Calculations with LDA in SIESTA 5.4.2 were performed for 18 sheets that contain selenium, and the resulting minimum direct gap, ionisation energy and electron affinity are collected in the table below. The geometries were taken from an earlier relaxation with PBE+D3(BJ).

| crystal | form | minimum direct gap (eV) | ionisation energy (eV) | electron affinity (eV) |
|---|---|---|---|---|
| WSe2 | single layer | 1.7 | 5.6 | 3.881 |
| W5Se4S6 | single layer | 1.8 | 5.8 | 4.000 |
| Ga8Se7S | single layer | 2.1 | 6.1 | 4.085 |
| Ga3Se2S | 2 layers | 1.6 | 5.7 | 4.127 |
| Mo3Se2S4 | single layer | 1.7 | 5.9 | 4.208 |
| Mo2SeS3 | single layer | 1.7 | 6.0 | 4.245 |
| WMoSe4 | 3 layers | 1.3 | 5.3 | 4.312 |
| InSe | 4 layers | 1.2 | 5.6 | 4.455 |
| Sb2Se3 | 4 layers | 0.8 | 5.2 | 4.476 |
| AlAuSe2 | 2 layers | 0.5 | 5.0 | 4.478 |
| Pt3Se4S2 | single layer | 1.5 | 6.1 | 4.620 |
| InSb2Se4Br | single layer | 1.3 | 5.8 | 4.650 |
| Hf3TeSe5 | single layer | 1.2 | 5.5 | 5.178 |
| Re3Se4Cl | single layer | 1.3 | 6.5 | 5.296 |
| Bi2Se3 | 3 layers | 0.4 | 5.8 | 5.478 |
| TiSnSe4 | single layer | 0.4 | 5.8 | 5.562 |
| GeSn3Se7S | 2 layers | 0.4 | 6.1 | 5.760 |
| HfSn2Se6 | 2 layers | 0.5 | 6.0 | 5.866 |

Within this table, the electron affinity gives no clear indication of the ionisation energy.